The following table gives the calculated formation energy, bulk modulus and minimum optical phonon frequency for each of 6 crystals of four elements. All values were obtained with revPBE+D3(BJ) in SIESTA.

| crystal | structure | formation energy (eV/atom) | bulk modulus (GPa) | min. optical phonon at Γ (cm⁻¹) |
|---|---|---|---|---|
| In3SbAsP | Imm2 | -0.06 | 55 | 38 |
| SrMgTeSe | R3m | -1.54 | 49 | 95 |
| ZnCd2Te2Se | P3m1 | -0.26 | 49 | 14 |
| Ga3SbAsP | Imm2 | -0.20 | 70 | 57 |
| CaMgTeSe | R3m | -1.53 | 53 | 106 |
| Cs2IBrO6 | Cm | -0.98 | 21 | 52 |

The minimum optical phonon frequency is highest for CaMgTeSe, which reaches 106 cm⁻¹, and lowest for ZnCd2Te2Se, which has 14 cm⁻¹. A higher minimum optical phonon frequency is generally accompanied by a lower formation energy in this table. The tendency does not hold in every case. Compare In3SbAsP and ZnCd2Te2Se: the former has the higher minimum optical phonon frequency (38 cm⁻¹ against 14 cm⁻¹), but its formation energy is higher (-0.06 eV/atom against -0.26 eV/atom).